### Results: band gaps of crystals that contain nitrogen

This section reports the band gaps of 11 crystals that contain nitrogen. The values were calculated with VASP, using r2SCAN. No calculation is involved in the mean atomic mass, which is determined by the formula.

| crystal | band gap (eV) | mean atomic mass (u) |
|---|---|---|
| Al7BN8 (P3m1) | 4.5 | 19.5 |
| GaAl3N4 (Pmm2) | 3.8 | 25.8 |
| Ga3AlN4 (Cmm2) | 2.7 | 36.5 |
| LaAl3N4 (Cm) | 2.5 | 34.5 |
| GaN (Cm) | 1.3 | 41.9 |
| GeCN2 (R-3m) | 1.2 | 28.2 |
| Ga2PN (P-4m2) | 0.0 | 46.1 |
| Ta2N3 (Pnma) | 0.0 | 80.8 |
| Zr3N2 (R-3c) | 0.0 | 60.3 |
| Ta2N (CdI2 type) | 0.0 | 125.3 |
| Ga4As3N (Pmm2) | 0.0 | 64.7 |

In general, the mean atomic mass is lower where the band gap is larger. This does not hold for Ga3AlN4 compared with GeCN2. With a larger band gap, 2.7 eV versus 1.2 eV, Ga3AlN4 nonetheless has a higher mean atomic mass, 36.5 u versus 28.2 u. Separating the 4 crystals that contain aluminium from the others gives mean band gaps of 3.4 eV and 0.4 eV, respectively.